This table collects calculated elastic constant C33 and longitudinal speed of sound for 11 crystals that contain niobium, obtained with PET-MAD-S 1.6 in UPET 0.3.1.

<table>
<tr><th>crystal</th><th>structure</th><th>C33 (GPa)</th><th>longitudinal speed of sound (km/s)</th></tr>
<tr><td>TaNbC</td><td>P31m</td><td>378.36</td><td>5.78</td></tr>
<tr><td>TiNbAlC</td><td>P-6m2</td><td>260.98</td><td>7.73</td></tr>
<tr><td>Ta2Nb5VN8</td><td>P3m1</td><td>442.81</td><td>5.88</td></tr>
<tr><td>TaNb3VN5</td><td>R3m</td><td>332.14</td><td>6.27</td></tr>
<tr><td>Hf2NbC2N</td><td>I4mm</td><td>509.79</td><td>6.31</td></tr>
<tr><td>Nb3Mo3C2N4</td><td>P-3m1</td><td>558.69</td><td>7.67</td></tr>
<tr><td>TaNb2V3N6</td><td>P-6</td><td>650.69</td><td>8.35</td></tr>
<tr><td>NbCu2Ir</td><td>P4/mmm</td><td>200.02</td><td>4.49</td></tr>
<tr><td>Sc2TaNbN4</td><td>P-6m2</td><td>495.14</td><td>7.84</td></tr>
<tr><td>NbVC2</td><td>P4/mmm</td><td>579.93</td><td>8.22</td></tr>
<tr><td>HfNbCN</td><td>P4/mmm</td><td>529.60</td><td>6.45</td></tr>
</table>

The elastic constant C33 ranges from 200.02 GPa for NbCu2Ir to 650.69 GPa for TaNb2V3N6. Crystals with a higher longitudinal speed of sound mostly have a higher elastic constant C33 as well. TiNbAlC and Ta2Nb5VN8 break the pattern. The longitudinal speed of sound is 7.73 km/s for TiNbAlC and 5.88 km/s for Ta2Nb5VN8, yet the elastic constant C33 of TiNbAlC, 260.98 GPa, is lower than the 442.81 GPa of Ta2Nb5VN8. Sc2TaNbN4 and Nb3Mo3C2N4 form another exception: Sc2TaNbN4 has the higher longitudinal speed of sound (7.84 km/s against 7.67 km/s), but its elastic constant C33 of 495.14 GPa is lower than the 558.69 GPa of Nb3Mo3C2N4.